# Computed work function and density of states near the Fermi level for films with (10-10) faces

The following table gives the work function and density of states near the Fermi level of 15 films with (10-10) faces, as calculated with PBEsol in VASP. These calculations were performed on structures relaxed in advance with PBE.

```
crystal,crystal structure,film,work function (eV),DOS within 0.2 eV of the Fermi level (states/eV per atom)
Ta4W2C3(10-10),–,"8 Å, W at the surface",4.1,0.6
Ta2C(10-10),–,"8 Å, Ta at the surface",3.8,0.8
NbReSi(10-10),P-62m,17.9 Å,4.5,0.6
Pt2Ge(10-10),P-62m,11.8 Å,5.1,0.3
CoPdO2(10-10),R-3m,6.6 Å,5.1,0.7
Ru(10-10),hcp,18.8 Å,4.9,1.1
Ti2NbCN2(10-10),P-3m1,7.9 Å,3.9,0.4
LiAg(10-10),NiAs type,10.2 Å,3.4,0.4
Sc2VN3(10-10),P-3m1,13.3 Å,3.0,0.4
MoP(10-10),–,"14 Å, P at the surface",4.8,0.5
SiC(10-10),NiAs type,9.9 Å,6.1,0.4
ZrTi2N3(10-10),P-3m1,10.7 Å,4.0,0.5
NbN(10-10),NiAs type,7.7 Å,3.7,0.5
ZrN(10-10),–,"8 Å, Zr at the surface",3.4,0.4
Nb2C(10-10),CdI2 type,13.6 Å,3.3,0.7
```

Among these crystals, Sc2VN3(10-10) had the smallest work function (3.0 eV) and SiC(10-10) the largest (6.1 eV). Within this set of crystals, the work function and the density of states near the Fermi level showed no clear connection.